For 11 crystals that contain aluminium, the bulk modulus and Young's modulus were calculated with tblite at the GFN1-xTB level and are given in the table. The mean atomic mass given in the table is obtained from the formula, not from the calculations. Not all of these crystals are necessarily possible to make, and this is not shown by calculations of this kind. Some exist only on paper.

```json
[
  {"crystal": "AlGa5SbAs5", "structure": "Pm", "bulk modulus (GPa)": 58, "Young's modulus (GPa)": 69, "mean atomic mass (u)": 72.66},
  {"crystal": "AlIn4P5", "structure": "I-4m2", "bulk modulus (GPa)": 69, "Young's modulus (GPa)": 71, "mean atomic mass (u)": 64.11},
  {"crystal": "Al2Ga2SbAs2P", "structure": "Cm", "bulk modulus (GPa)": 64, "Young's modulus (GPa)": 73, "mean atomic mass (u)": 62.00},
  {"crystal": "Al2GaAs3", "structure": "Imm2", "bulk modulus (GPa)": 63, "Young's modulus (GPa)": 75, "mean atomic mass (u)": 58.08},
  {"crystal": "Al5As4P", "structure": "Imm2", "bulk modulus (GPa)": 68, "Young's modulus (GPa)": 78, "mean atomic mass (u)": 46.56},
  {"crystal": "AlGa2In3P6", "structure": "Pm", "bulk modulus (GPa)": 72, "Young's modulus (GPa)": 81, "mean atomic mass (u)": 58.06},
  {"crystal": "AlGa2In2P5", "structure": "C2", "bulk modulus (GPa)": 72, "Young's modulus (GPa)": 85, "mean atomic mass (u)": 55.09},
  {"crystal": "Al2GaIn2P5", "structure": "Cm", "bulk modulus (GPa)": 71, "Young's modulus (GPa)": 85, "mean atomic mass (u)": 50.82},
  {"crystal": "Al3GaInBP6", "structure": "Cm", "bulk modulus (GPa)": 77, "Young's modulus (GPa)": 87, "mean atomic mass (u)": 38.51},
  {"crystal": "Al2Ga3In3P8", "structure": "C2", "bulk modulus (GPa)": 71, "Young's modulus (GPa)": 88, "mean atomic mass (u)": 53.46},
  {"crystal": "Al6AsP5", "structure": "R3", "bulk modulus (GPa)": 69, "Young's modulus (GPa)": 92, "mean atomic mass (u)": 32.64}
]
```

For most crystals in the table, a higher bulk modulus corresponds to a higher Young's modulus. AlGa2In3P6 has a higher bulk modulus than Al6AsP5 (72 GPa against 69 GPa), but its Young's modulus is lower (81 GPa against 92 GPa). The mean bulk modulus is 72 GPa for the 6 crystals that contain indium and 64 GPa for all other crystals in the table.